Mean nearest-neighbour distance and work function of films with (001) faces

Below are mean nearest-neighbour distance and work function for 13 films with (001) faces. These are calculated values, obtained with PBEsol in SIESTA 5.4.2.

| crystal | crystal structure | film | mean nearest-neighbour distance (Å) | work function (eV) |
|---|---|---|---|---|
| Al(001) | fcc | 10.0 Å | 2.8448 | 4.1 |
| Mg3Zn2Ag(001) | – | 14 Å, Ag at the surface | 2.7305 | 4.0 |
| Pd(001) | fcc | 15.5 Å | 2.7269 | 5.1 |
| CuAuSn(001) | I4/mmm | 19.4 Å | 2.6965 | 4.5 |
| Ga(001) | Cmce | 6.7 Å | 2.6956 | 4.1 |
| Zn2Al5(001) | C2/m | 8.3 Å | 2.6859 | 4.0 |
| VNi2(001) | Immm | 11.1 Å | 2.4723 | 4.5 |
| VNiAg(001) | – | 8 Å, Ag at the surface | 2.4532 | 4.3 |
| Si(001) | I4_1/amd | 4.6 Å | 2.4194 | 3.9 |
| Cr3SbP2(001) | – | 9 Å, Sb at the surface | 2.3534 | 4.6 |
| CuAsS(001) | Pnma | 5.5 Å | 2.1791 | 4.7 |
| VC(001) | rock salt | 16.5 Å | 2.0229 | 4.2 |
| RuO2(001) | rutile | 4.6 Å | 1.8701 | 4.4 |

For Pd(001) the work function is 5.1 eV, the largest value here. For Si(001) it is 3.9 eV, the smallest value. The mean nearest-neighbour distance does not follow the work function in any clear way in these data.